## Calculated Poisson's ratio, transverse speed of sound and density of crystals that contain gallium

My calculations with GFN1-xTB in tblite gave the Poisson's ratio, transverse speed of sound and density of the 15 crystals that contain gallium shown in the table.

```json
[
  {"crystal": "Ga3BiN4 (Pm)", "Poisson's ratio": 0.3634, "transverse speed of sound (km/s)": 2.02, "density (g/cm³)": 6.84},
  {"crystal": "MgGa2O4 (Imma)", "Poisson's ratio": 0.2930, "transverse speed of sound (km/s)": 3.36, "density (g/cm³)": 5.09},
  {"crystal": "Al2Ga2SbAs3 (Cmm2)", "Poisson's ratio": 0.3330, "transverse speed of sound (km/s)": 2.20, "density (g/cm³)": 4.69},
  {"crystal": "GaIn5P6 (P3m1)", "Poisson's ratio": 0.3262, "transverse speed of sound (km/s)": 2.47, "density (g/cm³)": 4.45},
  {"crystal": "Al2GaAs3 (P3m1)", "Poisson's ratio": 0.3042, "transverse speed of sound (km/s)": 2.58, "density (g/cm³)": 4.30},
  {"crystal": "GaAl3As4 (P-43m)", "Poisson's ratio": 0.3091, "transverse speed of sound (km/s)": 2.59, "density (g/cm³)": 4.21},
  {"crystal": "Ga2InP3 (P3m1)", "Poisson's ratio": 0.2894, "transverse speed of sound (km/s)": 2.92, "density (g/cm³)": 4.10},
  {"crystal": "AlGa2In3P6 (Pm)", "Poisson's ratio": 0.3132, "transverse speed of sound (km/s)": 2.76, "density (g/cm³)": 4.04},
  {"crystal": "Al2Ga4As3P3 (Cm)", "Poisson's ratio": 0.2667, "transverse speed of sound (km/s)": 2.90, "density (g/cm³)": 3.99},
  {"crystal": "AlGaIn2P4 (Pmm2)", "Poisson's ratio": 0.3188, "transverse speed of sound (km/s)": 2.75, "density (g/cm³)": 3.92},
  {"crystal": "Al3GaIn6P10 (C2)", "Poisson's ratio": 0.3187, "transverse speed of sound (km/s)": 2.73, "density (g/cm³)": 3.91},
  {"crystal": "AlGa2In2P5 (C2)", "Poisson's ratio": 0.3029, "transverse speed of sound (km/s)": 2.90, "density (g/cm³)": 3.90},
  {"crystal": "AlGa3In2P6 (C2)", "Poisson's ratio": 0.2928, "transverse speed of sound (km/s)": 2.98, "density (g/cm³)": 3.89},
  {"crystal": "AlGa3In2P6 (Pm)", "Poisson's ratio": 0.2997, "transverse speed of sound (km/s)": 2.92, "density (g/cm³)": 3.88},
  {"crystal": "AlGa3InP5 (R3m)", "Poisson's ratio": 0.2830, "transverse speed of sound (km/s)": 3.12, "density (g/cm³)": 3.68}
]
```

As far as I can see, the Poisson's ratio tends to be lower where the transverse speed of sound is higher, with some exceptions. For MgGa2O4 and Al2Ga4As3P3, the relation is reversed. The transverse speed of sound of MgGa2O4 is higher (3.36 km/s against 2.90 km/s), but its Poisson's ratio is higher (0.2930 against 0.2667).